### Calculated electron affinity, ionisation energy, surface energy and band gap of films with (10-11) faces

Calculations with PBEsol in GPAW give the electron affinity, ionisation energy, surface energy and band gap for each of the 11 films with (10-11) faces in the table.

```
crystal,crystal structure,film,electron affinity (eV),ionisation energy (eV),surface energy (J/m²),band gap (eV)
GeO2(10-11),P3_121,6.9 Å,6.026,7.74,1.20,1.7
TiO2(10-11),P6_222,7.8 Å,4.482,7.92,0.27,3.4
Al2S3(10-11),R-3c,7.5 Å,4.243,6.87,0.26,2.6
Mg3P2(10-11),P-3m1,12.5 Å,4.197,5.56,1.04,1.4
TiZnO3(10-11),R-3,8.4 Å,3.979,6.74,1.18,2.8
CaCd2Sb2(10-11),P-3m1,14.2 Å,3.965,4.39,0.59,0.4
SrZn2Sb2(10-11),P-3m1,6.9 Å,3.791,4.30,0.62,0.5
Al2O3(10-11),R-3c,3.9 Å,3.626,7.05,2.25,3.4
Na3Sb(10-11),P6_3/mmc,8.3 Å,2.451,2.79,0.40,0.3
Sc2O3(10-11),R-3c,4.4 Å,1.984,5.01,1.47,3.0
La2O3(10-11),P-3m1,8.9 Å,1.007,2.36,1.15,1.3
```

Crystals with a higher ionisation energy tend to have a larger electron affinity as well, though not without exception. An exception can be seen in Al2O3(10-11) and Mg3P2(10-11). With an ionisation energy of 7.05 eV against 5.56 eV, Al2O3(10-11) has the higher ionisation energy, and still its electron affinity is smaller: 3.626 eV against 4.197 eV for Mg3P2(10-11). The electron affinity ranges from 1.007 eV for La2O3(10-11) to 6.026 eV for GeO2(10-11).